Computed density of states near the Fermi level, net spin moment per atom and degree of spin polarisation near the Fermi level for crystals that contain cobalt

For 9 crystals that contain cobalt, the density of states near the Fermi level, net spin moment per atom and degree of spin polarisation near the Fermi level given in the table were obtained from r2SCAN calculations performed with the unnamed code. The crystal structures used in these calculations had previously been relaxed at the LDA level.

| crystal | DOS within 0.2 eV of the Fermi level (states/eV per atom) | net moment per atom (μB) | degree of spin polarisation (%) |
|---|---|---|---|
| Co2Ni2Pd (I4mm) | 0.82 | 1.1 | 64.1 |
| Co3Pd (Pmm2) | 0.66 | 1.5 | 63.3 |
| CoPt (R-3m) | 0.84 | 1.1 | 62.2 |
| Co4Ni3Cu (Pmmm) | 0.69 | 1.2 | 60.0 |
| CoNiCu2 (P4mm) | 0.63 | 0.6 | 57.8 |
| Co5Pd2Pt (P3m1) | 0.78 | 1.2 | 57.3 |
| Fe3CoB2 (Fmm2) | 0.57 | 1.3 | 43.9 |
| CoNiC2 (P4/mmm) | 0.49 | 0.3 | 12.0 |
| CoNiPt2Si2 (R-3m) | 0.32 | 0.3 | 11.0 |

Across the table, the degree of spin polarisation near the Fermi level generally follows the density of states near the Fermi level: where the density of states near the Fermi level is higher, the degree of spin polarisation near the Fermi level is usually higher too. For Co5Pd2Pt and Co3Pd the tendency does not hold. With 0.78 states/eV per atom, the density of states near the Fermi level of Co5Pd2Pt is higher than the 0.66 states/eV per atom of Co3Pd, yet its degree of spin polarisation near the Fermi level, 57.3 %, is lower than 63.3 %. For the 3 crystals that contain palladium, the mean density of states near the Fermi level amounts to 0.75 states/eV per atom, whereas the other crystals have a mean of 0.59 states/eV per atom.